For 7 films with (010) faces that contain silicon, the table gives the work function and mean nearest-neighbour distance as calculated in GPAW 26.7.0 at the r2SCAN level.

| crystal | crystal structure | film | work function (eV) | mean nearest-neighbour distance (Å) |
|---|---|---|---|---|
| TiSi(010) | Cmmm | 10.3 Å | 3.632 | 2.6402 |
| Mo2Si3Ge(010) | Amm2 | 6.8 Å | 4.220 | 2.5560 |
| MoSiGe(010) | Fdd2 | 6.6 Å | 4.256 | 2.5221 |
| WMoSi3Ge(010) | Amm2 | 9.1 Å | 4.270 | 2.5318 |
| W2Si3Ge(010) | Amm2 | 6.9 Å | 4.331 | 2.5205 |
| NiSi(010) | Pmmn | 6.5 Å | 4.905 | 2.2962 |
| Si2GeC5(010) | Cm | 7.5 Å | 5.048 | 1.6776 |

The work function is largest for Si2GeC5(010), at 5.048 eV, and smallest for TiSi(010), at 3.632 eV. There is a tendency for the work function to be smaller when the mean nearest-neighbour distance is larger. The tendency does not hold for WMoSi3Ge(010) and MoSiGe(010). Although WMoSi3Ge(010) has a larger mean nearest-neighbour distance (2.5318 Å against 2.5221 Å), its work function of 4.270 eV is larger than the 4.256 eV of MoSiGe(010).